### Calculated electron affinity and minimum direct gap of films that contain magnesium

Listed below are 9 films that contain magnesium with their electron affinity and minimum direct gap, as computed with PBEsol in GPAW. Before these calculations, the structures had been relaxed with PBE.

| crystal | crystal structure | film | electron affinity (eV) | minimum direct gap (eV) |
|---|---|---|---|---|
| MgSiO3(0001) | R-3 | 9.1 Å | 1.020 | 4.3 |
| MgGeO3(0001) | R-3 | 4.6 Å | 1.789 | 3.4 |
| MgS(001) | rock salt | 15.7 Å | 2.795 | 3.0 |
| MgC2(001) | I4/mmm | 8.4 Å | 4.073 | 2.9 |
| CaMgH4(100) | P2_1/m | 11.5 Å | 3.291 | 2.8 |
| MgTaNbO6(100) | P4_2nm | 9.5 Å | 5.357 | 2.6 |
| MgV2O6(010) | C2/m | 3.5 Å | 4.977 | 2.4 |
| MgCd3Te2Se2(11-20) | P3m1 | 11.3 Å | 4.131 | 1.4 |
| LiMgP(10-10) | P-62m | 17.0 Å | 3.510 | 0.7 |

Where the electron affinity is larger, the minimum direct gap is mostly smaller. Although MgTaNbO6(100) has a larger electron affinity than LiMgP(10-10) (5.357 eV and 3.510 eV), its minimum direct gap of 2.6 eV is larger than the 0.7 eV of LiMgP(10-10). For the 4 crystals that contain oxygen, the minimum direct gap averages 3.2 eV. The remaining crystals average 2.2 eV.